## Point defects in crystals that contain nitrogen and their defect formation energy and density of states near the Fermi level

The table below lists the defect formation energy and density of states near the Fermi level of 11 point defects in crystals that contain nitrogen, as calculated with PBEsol in VASP.

| crystal | crystal structure | defect | defect formation energy (eV) | DOS within 0.4 eV of the Fermi level (states/eV per atom) |
|---|---|---|---|---|
| Ti2CN | C2/m | Ti vacancy (next to 4 C and 2 N), cell of 31 atoms | 6.57 | 0.239 |
| Ta5NbN6 | Pmm2 | N vacancy (site 3 of 4), cell of 23 atoms | 5.06 | 0.256 |
| HfTi2CN2 | I4/mmm | Ti vacancy, cell of 29 atoms | 4.18 | 0.277 |
| TaNbN2 | P-3m1 | N vacancy (next to 6 Nb), cell of 31 atoms | 3.24 | 0.335 |
| HfTiN2 | P4/mmm | Ti vacancy, +2% biaxial strain in the (001) plane, cell of 31 atoms | 2.85 | 0.393 |
| TiWN2 | P3m1 | N vacancy (next to 3 Ti and 1 W), cell of 31 atoms | 2.47 | 0.577 |
| Nb2Mo2CN3 | P3m1 | C-on-N antisite (site 2 of 3), cell of 32 atoms | 1.49 | 0.277 |
| Ti3CN2 | P-3m1 | H interstitial, cell of 49 atoms | 1.38 | 0.346 |
| In2PN | R3m | P vacancy, cell of 27 atoms | 0.30 | 0.091 |
| ZrHf2CN2 | P-3m1 | O interstitial, cell of 25 atoms | -0.41 | 0.193 |
| Ti2N | P4_2/mnm | H interstitial, cell of 25 atoms | -0.65 | 0.474 |

In these data the defect formation energy shows no consistent dependence on the density of states near the Fermi level. The defect formation energy ranges from -0.65 eV for the H interstitial in Ti2N to 6.57 eV for the Ti vacancy in Ti2CN.